For 6 point defects in crystals that contain cobalt, I calculated the substitution energy and change in volume per atom with MACE-MPA-0 as implemented in MACE. The results are collected in the following table.

```json
[
  {"crystal": "CoCu2SnS4", "crystal structure": "I-42m", "defect": "Mn-doped, cell of 32 atoms", "substitution energy (eV)": -0.305, "change in volume (%)": 1.06},
  {"crystal": "Mn2Fe2Co", "crystal structure": "I4mm", "defect": "Pd-doped, cell of 25 atoms", "substitution energy (eV)": 0.455, "change in volume (%)": 2.23},
  {"crystal": "TaNbCo6", "crystal structure": "Fm-3m", "defect": "Zr-doped, cell of 32 atoms", "substitution energy (eV)": 0.467, "change in volume (%)": 1.08},
  {"crystal": "Co3IrSi4", "crystal structure": "R3", "defect": "Ga-doped, cell of 32 atoms", "substitution energy (eV)": 0.525, "change in volume (%)": 0.72},
  {"crystal": "MnGaCo2", "crystal structure": "Heusler", "defect": "Cr-doped, cell of 32 atoms", "substitution energy (eV)": 0.631, "change in volume (%)": -0.15},
  {"crystal": "CoPtSi4", "crystal structure": "R-3m", "defect": "Al-doped, cell of 24 atoms", "substitution energy (eV)": 2.930, "change in volume (%)": 2.88}
]
```

Within this set, the change in volume per atom and the substitution energy vary without any evident connection. Of the crystals in the table, Al-doped CoPtSi4 has the largest change in volume per atom (2.88 %) and Cr-doped MnGaCo2 the smallest (−0.15 %). The defect energies are for neutral defects, taking the pure elements as the source and sink of exchanged atoms.